This file covers 15 crystals that contain phosphorus. Their elastic constant C33, Debye temperature and bulk modulus are results of calculations with GFN1-xTB in tblite 0.8.0, not measured values.

```
crystal	structure	C33 (GPa)	elastic Debye temperature (K)	bulk modulus (GPa)
In2AsP	I-42d	77	217.51	59.58
In4SbP3	I-42m	79	211.92	63.00
Ga4SbAsP2	P-42m	91	292.15	63.36
AlInP2	I-42d	102	340.05	69.80
Al2Ga6As7P	P3m1	119	293.98	55.44
Al4GaAs4P	R3m	120	333.59	65.41
Al2GaIn4P7	R3m	124	310.50	68.92
Al7As5P2	R3m	125	356.60	67.90
Al2Ga4As3P3	P3m1	126	329.61	58.64
Al7AsP6	R3m	134	457.03	68.81
Ga3InP4	P3m1	153	347.95	71.68
Al3BAs2P2	P3m1	179	417.80	82.02
AlB3AsP3	P3m1	313	666.41	121.09
AlB5As2P4	P3m1	317	674.92	128.21
BP	R-3m	408	945.58	163.16
```

Values of the elastic constant C33 lie between 77 GPa, for In2AsP, and 408 GPa, for BP. As a tendency, the elastic constant C33 is higher for crystals whose Debye temperature is higher. AlInP2 and Al2GaIn4P7 run against the tendency: with a Debye temperature of 340.05 K against 310.50 K, AlInP2 has the higher Debye temperature, whereas its elastic constant C33, 102 GPa against 124 GPa, is lower. The 4 crystals that contain boron have a mean elastic constant C33 of 304 GPa, compared with 114 GPa for the others.